Computed ionisation energy and band gap for a set of single layers

Calculated values of ionisation energy and band gap are given for 15 single layers. All calculations were carried out in VASP at the HSE06+D3(BJ) level. The crystal structures used here had previously been relaxed with PBE+D3(BJ).

| crystal | ionisation energy (eV) | band gap (eV) |
|---|---|---|
| InS | 7.0 | 2.838 |
| BiSb3Te6 | 5.3 | 1.119 |
| Bi2Se2S | 6.4 | 1.554 |
| MgI2 | 7.0 | 4.596 |
| Bi2Te3 | 5.7 | 1.514 |
| InSe | 6.5 | 2.498 |
| CdI2 | 7.0 | 3.438 |
| SnSeS | 6.7 | 1.653 |
| BiSbBr6 | 7.4 | 3.299 |
| Sb2Te3 | 5.1 | 1.022 |
| Sb2Te2Se | 5.1 | 0.986 |
| SnS2 | 7.3 | 2.434 |
| MgZnBr4 | 8.0 | 4.851 |
| GaS | 6.9 | 3.360 |
| GaSe | 6.3 | 2.951 |

The ionisation energies roughly follow the band gaps, with the higher ionisation energies found mostly among the crystals of larger band gap. Compare GaS and SnS2: the band gap is larger for GaS (3.360 eV against 2.434 eV), whereas the ionisation energy of GaS is lower (6.9 eV against 7.3 eV). This does not follow the tendency. Similarly, the results for MgI2 and BiSbBr6 do not fit the tendency. With 4.596 eV and 3.299 eV, respectively, the band gap is larger for MgI2, but the ionisation energy of MgI2, 7.0 eV, is lower than that of BiSbBr6, 7.4 eV.